Crystals of space group P4/mmm: volume per atom and formation energy

For 9 crystals of space group P4/mmm we compute the volume per atom and formation energy with SevenNet-0, using SevenNet, and collect the results in the table below. The calculations say nothing about whether all of these crystals can be made. Some of them are purely hypothetical.

```
crystal     volume per atom (Å³)  formation energy (eV/atom)
Pb2TeSe                    32.92                     -0.4843
K3TaNb2O9                  13.27                     -2.5469
Ba2LiAlO4                  15.56                     -2.4634
Ba3TaSn2O9                 14.82                     -2.4944
Ge2SnTe3                   28.96                     -0.1633
CoCu6Ag                    12.55                      0.1188
TiCu                       14.60                     -0.0902
BaSrTiNbO6                 13.41                     -2.9786
KHf2InO6                   13.86                     -2.5421
```

The formation energy spans a range from -2.9786 eV/atom for BaSrTiNbO6 to 0.1188 eV/atom for CoCu6Ag. Across the table, the formation energy and the volume per atom vary without a recognizable pattern. If we separate the 5 crystals that contain oxygen from the rest, their mean formation energy is -2.6051 eV/atom, against -0.1547 eV/atom for the remainder.